# Density, volume per atom and formation energy of crystals that contain titanium

The density, volume per atom and formation energy shown here for 9 crystals that contain titanium are calculated values. VASP 6.6.1 was used, with PBE as the method. Calculations of this kind do not show whether all of these crystals can be made. Some of them exist only on paper.

\begin{tabular}{lrrrr}
\hline
crystal & structure & density (g/cm³) & volume per atom (Å³) & formation energy (eV/atom) \\
\hline
Ti2ZnCdSe2C2 & Pmm2 & 5.0 & 18.9 & -0.15 \\
ZrTiGe2 & Pmn2\_1 & 6.7 & 17.6 & -0.68 \\
TiPd2PtGe2 & P2/m & 10.6 & 15.7 & -0.44 \\
Ba2Ti4SnPbO12 & Amm2 & 5.7 & 14.4 & -2.73 \\
Ti4CoNi3Si4 & Pm & 5.7 & 13.2 & -0.83 \\
Ti8Al2C3N3 & P-3m1 & 4.6 & 11.7 & -1.16 \\
TiV2WO8 & Pm & 6.0 & 10.7 & -2.44 \\
HfTi2NbN4 & Pmm2 & 8.4 & 10.5 & -1.56 \\
HfTi2TaN4 & P3m1 & 10.2 & 10.4 & -1.50 \\
\hline
\end{tabular}

Of all crystals in the table, HfTi2TaN4 has the smallest volume per atom (10.4 Å³) and Ti2ZnCdSe2C2 the largest (18.9 Å³). A tendency can be seen for the volume per atom to be larger in crystals whose formation energy is higher. HfTi2TaN4 and Ba2Ti4SnPbO12 go against this. Although the formation energy of HfTi2TaN4 (-1.50 eV/atom) is higher than that of Ba2Ti4SnPbO12 (-2.73 eV/atom), a smaller volume per atom is obtained for HfTi2TaN4: 10.4 Å³ against 14.4 Å³. Among the listed crystals, 3 contain nitrogen. Their mean volume per atom is 10.9 Å³, against 15.1 Å³ for the others.